**Table: maximum zone-centre phonon frequency without LO shift and minimum optical phonon frequency for crystals of three elements**

We look at 7 crystals of three elements in this table. The columns hold the maximum zone-centre phonon frequency without LO shift and minimum optical phonon frequency. Every value was calculated with UPET using PET-OMAD-S.

<table>
<tr><th>crystal</th><th>structure</th><th>max. phonon at Γ, no LO shift (cm⁻¹)</th><th>min. optical phonon at Γ (cm⁻¹)</th></tr>
<tr><td>LiIn2Rh</td><td>Heusler</td><td>334.69</td><td>139.0</td></tr>
<tr><td>AlCuAg</td><td>I4mm</td><td>256.38</td><td>144.9</td></tr>
<tr><td>Ti2CdN2</td><td>P4mm</td><td>646.24</td><td>35.1</td></tr>
<tr><td>NaLiCl2</td><td>Amm2</td><td>384.09</td><td>39.1</td></tr>
<tr><td>Ca3CdO4</td><td>Cmmm</td><td>456.68</td><td>105.3</td></tr>
<tr><td>CaZn2P2</td><td>P-3m1</td><td>290.72</td><td>89.8</td></tr>
<tr><td>Li2AuP</td><td>Cmcm</td><td>424.65</td><td>46.5</td></tr>
</table>

Which crystal has the highest minimum optical phonon frequency? It is AlCuAg, at 144.9 cm⁻¹. The lowest belongs to Ti2CdN2, at 35.1 cm⁻¹. Now compare minimum optical phonon frequency and maximum zone-centre phonon frequency without LO shift. Crystals with a higher minimum optical phonon frequency mostly have a lower maximum zone-centre phonon frequency without LO shift. This is a tendency, not a strict rule. Not every pair follows the trend. For Ca3CdO4 the minimum optical phonon frequency is 105.3 cm⁻¹ and the maximum zone-centre phonon frequency without LO shift is 456.68 cm⁻¹. For NaLiCl2 they are 39.1 cm⁻¹ and 384.09 cm⁻¹. So Ca3CdO4 has the higher minimum optical phonon frequency, but its maximum zone-centre phonon frequency without LO shift is higher.